Point defects in crystals that contain titanium, calculated maximum gap near the Fermi level, maximum atomic spin moment and change in volume per atom

Below are 9 point defects in crystals that contain titanium with their maximum gap near the Fermi level, maximum atomic spin moment and change in volume per atom. Each value was computed in VASP at the r2SCAN level.

\begin{tabular}{lrrrrr}
\hline
crystal & crystal structure & defect & max. gap near the Fermi level (eV) & max. spin moment of an atom (μB) & change in volume (\%) \\
\hline
TiVO3 & R3c & Mg-doped, cell of 40 atoms & 0.45 & 2.2 & -0.10 \\
SrTiO3 & cubic perovskite & In-doped, cell of 40 atoms & 0.87 & 0.5 & -0.16 \\
ZrTi2Pb3O9 & Pm & 5.56\% N & 1.46 & 0.5 & 0.39 \\
TiMnO3 & R-3 & In-doped, cell of 40 atoms & 1.50 & 4.4 & 0.77 \\
TiGeO4 & P-42\_1m & Nb-doped, cell of 24 atoms & 1.75 & 0.5 & 1.88 \\
Sr2ZrTiO6 & I4/m & N-doped, cell of 30 atoms & 2.03 & 0.5 & 0.71 \\
TiO2 & Pbcn & 25\% Ga & 2.09 & 0.4 & 0.79 \\
ZrTiPb2O6 & Pmm2 & 8.33\% F & 2.39 & 0.8 & 0.77 \\
Zr2HfTiO8 & I-42m & Cl-doped, cell of 24 atoms & 3.27 & 0.9 & 8.71 \\
\hline
\end{tabular}

Top of the range in maximum gap near the Fermi level: Cl-doped Zr2HfTiO8, 3.27 eV. Bottom: Mg-doped TiVO3, 0.45 eV. In most cases, where the change in volume per atom is larger, the maximum gap near the Fermi level is larger. The trend fails for Nb-doped TiGeO4 against ZrTiPb2O6 with 8.33% F. Change in volume per atom: 1.88 % and 0.77 %. Maximum gap near the Fermi level: 1.75 eV and 2.39 eV. The maximum gap near the Fermi level of Nb-doped TiGeO4 is smaller despite the larger change in volume per atom. Mean maximum gap near the Fermi level: 2.29 eV for the 4 crystals that contain zirconium, 1.33 eV for the others.